**Computed formation energy, volume per atom and net spin moment per atom outside the frozen 4f shells for crystals of space group R-3m that contain aluminium**

Calculated with PBE in VASP 6.6.1, the formation energy, volume per atom and net spin moment per atom outside the frozen 4f shells of 12 crystals of space group R-3m that contain aluminium are collected in the table below. The column of mean atomic mass needs no calculation, since it follows from the formula.

| crystal | formation energy (eV/atom) | mean atomic mass (u) | volume per atom (Å³) | net moment per atom, without frozen 4f (μB) |
|---|---|---|---|---|
| Dy2Al12Co5 | −0.41 | 49.7 | 15.4 | 0.2 |
| Tm2Al6NiSi4 | −0.40 | 51.6 | 18.7 | 0.0 |
| Dy2V2Mn3Al12 | −0.35 | 48.2 | 16.0 | 0.1 |
| Dy2Al3Fe14 | −0.11 | 62.5 | 13.7 | 1.5 |
| Er2Cr15Al2 | 0.16 | 61.5 | 13.7 | 0.0 |
| Nd3Al6Fe2Co | −0.34 | 63.8 | 18.6 | 0.4 |
| Sm2Al6FeP4 | −0.57 | 49.4 | 18.7 | 0.0 |
| Tm2Al2Co15 | −0.18 | 67.1 | 12.7 | 1.0 |
| Er2Al6NiSi4 | −0.41 | 51.3 | 18.8 | 0.0 |
| Tb2Al3Co14 | −0.20 | 64.4 | 13.0 | 0.9 |
| Sm2Al2Fe9Co6 | −0.12 | 63.7 | 13.5 | 1.5 |
| Pr2Al3Co14 | −0.14 | 62.5 | 13.4 | 0.9 |

The volume per atom and the net spin moment per atom outside the frozen 4f shells tend to move in opposite directions: crystals with a larger volume per atom mostly show a smaller net spin moment per atom outside the frozen 4f shells. An exception is Nd3Al6Fe2Co against Er2Cr15Al2: Nd3Al6Fe2Co has the larger volume per atom of the two (18.6 Å³ against 13.7 Å³), yet its net spin moment per atom outside the frozen 4f shells of 0.4 μB is larger than that of Er2Cr15Al2 (0.0 μB). Another exception is Dy2Al3Fe14 compared with Tb2Al3Co14. Although the volume per atom of Dy2Al3Fe14 is larger (13.7 Å³ versus 13.0 Å³), its net spin moment per atom outside the frozen 4f shells (1.5 μB) is larger than that of Tb2Al3Co14 (0.9 μB). Among these crystals, Er2Al6NiSi4 has the largest volume per atom, at 18.8 Å³, while Tm2Al2Co15 has the smallest, at 12.7 Å³. Er2Cr15Al2 and Sm2Al2Fe9Co6 have nearly the same volume per atom (13.7 Å³ and 13.5 Å³) but clearly different net spin moments per atom outside the frozen 4f shells: 0.0 μB and 1.5 μB.